Crystals of three elements: densities of states near the Fermi level

Calculations with rev-vdW-DF2 in CP2K 2026.2 gave the densities of states near the Fermi level listed here for 7 crystals of three elements. Structures used here come from an earlier relaxation with r2SCAN. Unlike the other columns, the mean atomic mass follows directly from each formula.

```
crystal           mean atomic mass (u)  DOS within 0.2 eV of the Fermi level (states/eV per atom)
HfWN (Cm)                        125.4                                                       0.31
InAg6Sn (Fm-3m)                  110.1                                                       0.30
Ta2CN (Cmc2_1)                    97.0                                                       0.52
Ta3Si5Ge (C2)                     84.0                                                       0.33
Al2RuMo5 (P-4m2)                  79.3                                                       0.59
HfTi3C4 (Pmmm)                    46.3                                                       0.28
Ti3Nb2N5 (R-3m)                   39.9                                                       0.40
```

The density of states near the Fermi level and the mean atomic mass show no clear relation in this table. The highest density of states near the Fermi level in the table belongs to Al2RuMo5, at 0.59 states/eV per atom, and the lowest to HfTi3C4, at 0.28 states/eV per atom.